### Point defects in crystals that contain manganese: distance to the site's neighbours and change in volume per atom

SevenNet calculations with SevenNet-0 gave the distance to the site's neighbours and change in volume per atom of the 15 point defects in crystals that contain manganese set out in the table.

| crystal | crystal structure | defect | mean distance to neighbours (Å) | change in volume (%) |
|---|---|---|---|---|
| MnSe | R-3m | Sb-doped, cell of 28 atoms | 2.859 | 2.68 |
| MnPt3 | Cu3Au type | Ag-doped, cell of 32 atoms | 2.828 | 0.66 |
| MnPt | P4/mmm | Fe-doped, cell of 32 atoms | 2.759 | −1.36 |
| Mn3NiTe4 | P2/m | 6.25% Sb | 2.752 | −0.11 |
| Nb2MnCoSb2 | R3m | Pt-doped, cell of 24 atoms | 2.740 | 1.97 |
| Mn2Al5 | P4/mbm | 12.5% Zn | 2.718 | 1.75 |
| Mn2Fe3Ni7 | Fmmm | 4.76% Ag | 2.622 | 1.92 |
| Mn3Ir | P6_3/mmc | 8.33% Mo | 2.616 | 3.16 |
| Mn2NiPdSb2 | R3m | 25% V, +2% biaxial strain in the (0001) plane | 2.602 | −0.61 |
| Sc2MnSe4 | I4_1/amd | Cr-doped, cell of 28 atoms | 2.526 | −0.01 |
| Mg2Mn3AlSe8 | R-3m | Cu-doped, cell of 28 atoms | 2.463 | −2.63 |
| Mn6Ni16P7 | Fm-3m | Cl-doped, cell of 29 atoms | 2.313 | 1.30 |
| MgTi2MnO6 | R3 | Sb-doped, cell of 40 atoms | 2.033 | 1.57 |
| Mn3AlN | Pm-3m | 12.5% C | 1.927 | 0.59 |
| Mn2AlB2 | Cmmm | 10% C | 1.686 | 0.04 |

The largest distance to the site's neighbours in the table belongs to Sb-doped MnSe (2.859 Å), and the smallest to Mn2AlB2 with 10% C (1.686 Å). As far as this table goes, knowing the change in volume per atom of a crystal tells one little about its distance to the site's neighbours.